### Computed maximum atomic spin moment and gap between filled and empty levels of selected point defects in crystals that contain sulfur

The following table summarises the maximum atomic spin moment and gap between filled and empty levels of 7 point defects in crystals that contain sulfur, each calculated with PBE as implemented in ABINIT.

```
crystal  crystal structure                                      defect  max. spin moment of an atom (μB)  gap between filled and empty levels (eV)
KBiS2                 R-3m                Bi vacancy, cell of 27 atoms                               0.1                                       0.0
BaSeS                   Cc                  As-doped, cell of 24 atoms                               0.2                                       0.3
S                   P3_121                  Sb-doped, cell of 27 atoms                               0.3                                       0.8
CsHSO4              P2_1/c                   P-doped, cell of 28 atoms                               0.4                                       0.6
Sr2SnS4               Ama2  Sr vacancy (6-fold site), cell of 27 atoms                               0.3                                       0.2
LiScS2                R-3m                  Sb-doped, cell of 28 atoms                               0.2                                       0.0
CsLiSO4               P6_3                 S vacancy, cell of 27 atoms                               1.4                                       1.7
```

In most cases, a larger gap between filled and empty levels goes together with a larger maximum atomic spin moment. A comparison of As-doped BaSeS with the Sr vacancy in Sr2SnS4 runs against this tendency: As-doped BaSeS has a larger gap between filled and empty levels (0.3 eV against 0.2 eV), and yet its maximum atomic spin moment, 0.2 μB, is smaller than the 0.3 μB of the Sr vacancy in Sr2SnS4. The maximum atomic spin moment ranges from 0.1 μB for the Bi vacancy in KBiS2 to 1.4 μB for the S vacancy in CsLiSO4.